Elemental crystals: entropy at 298 K and estimated Vickers hardness

The table covers 7 elemental crystals. Its columns give the entropy at 298 K and estimated Vickers hardness, as calculated with PET-OMAD-S in UPET 0.3.1.

| crystal | structure | entropy at 298 K (J/(K·mol of atoms)) | estimated Vickers hardness (GPa) |
|---|---|---|---|
| Sn | diamond | 45.0 | 2.8 |
| Si | P6_3/mmc | 20.6 | 7.5 |
| Ge | P4_32_12 | 36.2 | 5.3 |
| Si | Cmcm | 21.3 | 6.5 |
| C | P6_3/mmc | 2.6 | 74.2 |
| Si | diamond | 20.2 | 7.7 |
| Ge | diamond | 32.9 | 5.9 |

The entropy at 298 K of Sn is 45.0 J/(K·mol of atoms). This is the highest value in the table. The entropy at 298 K of C is the lowest, at 2.6 J/(K·mol of atoms). If the crystals are ranked by entropy at 298 K, the ranking by estimated Vickers hardness runs exactly the other way. This holds without exception.